## Calculated density, volume per atom and band gap of crystals that contain oxygen

For 8 crystals that contain oxygen, the density, volume per atom and band gap listed here were calculated with PBEsol, using the unnamed code. Only the mean atomic mass was not calculated, since it follows directly from the formula.

| crystal | structure | mean atomic mass (u) | density (g/cm³) | volume per atom (Å³) | band gap (eV) |
|---|---|---|---|---|---|
| Zn4HO4 | P2/m | 36 | 5.5 | 10.96 | 0.00 |
| Ta2SeO | P4/mmm | 114 | 12.7 | 14.97 | 0.00 |
| SrPd3O4 | Pm-3n | 59 | 8.0 | 12.22 | 0.00 |
| AgO | zinc blende | 62 | 6.8 | 15.22 | 0.00 |
| Nb3O | Pm-3n | 74 | 8.2 | 14.83 | 0.00 |
| VPbO3 | cubic perovskite | 61 | 8.9 | 11.37 | 0.00 |
| PbO2 | Pnma | 80 | 9.9 | 13.38 | 0.00 |
| SiO2 | P4_2/nmc | 20 | 2.9 | 11.41 | 5.03 |

- Across the table, the volume per atom is largest for AgO (15.22 Å³) and smallest for Zn4HO4 (10.96 Å³).
- A higher mean atomic mass is, for the most part, accompanied by a larger volume per atom.
- An exception appears with PbO2 and AgO. Although PbO2 has the higher mean atomic mass (80 u against 62 u), its volume per atom of 13.38 Å³ is smaller than the 15.22 Å³ of AgO.
- AgO and VPbO3 have nearly the same mean atomic mass (62 u and 61 u) but clearly different volumes per atom (15.22 Å³ and 11.37 Å³).

Calculations with PBEsol usually give band gaps smaller than those measured.